### Table: volume per atom and formation energy of crystals that contain erbium

Entries: 14 crystals that contain erbium. Columns: volume per atom and formation energy, as calculated with PBE in VASP 6.6.1. The mean atomic mass is not a calculated result. It follows from the formula.

```
crystal	volume per atom (Å³)	formation energy (eV/atom)	mean atomic mass (u)
ErAl8Fe4 (I4/mmm)	14.5	-0.429	46.65
Er3Ga2Ni6 (Im-3m)	15.7	-0.572	90.31
ErFe2RhGe2 (Cmmm)	15.6	-0.473	87.85
Er4CrGa12 (Im-3m)	18.6	-0.474	91.63
ErCd2Co9 (R-3m)	13.7	0.019	76.87
Er2Ga9Co3 (Cmcm)	15.7	-0.474	81.34
Er5In11Co6 (Cmmm)	20.5	-0.261	111.50
Er3V11B4 (P6/mmm)	14.4	-0.094	61.41
Er3CrRh2 (Fd-3m)	20.5	-0.428	126.60
Er3ZnNi2B (Fd-3m)	18.4	-0.236	99.34
ErCo3C4 (P6_3/m)	10.2	0.432	49.01
ErTiFe11C (Imm2)	12.4	-0.104	60.10
ErInCo2Ni3 (Pnma)	14.2	-0.257	82.29
Pr4Er5Cr10Ge10 (Immm)	19.6	-0.349	91.25
```

Where the volume per atom is larger, the mean atomic mass is higher in most cases. Not every pair follows this. For ErAl8Fe4 the volume per atom is 14.5 Å³, for ErCd2Co9 it is 13.7 Å³, yet the mean atomic mass of ErAl8Fe4, at 46.65 u, is lower than the 76.87 u of ErCd2Co9. Mean volume per atom: 19.6 Å³ for the 3 crystals that contain chromium, 15.0 Å³ for the rest.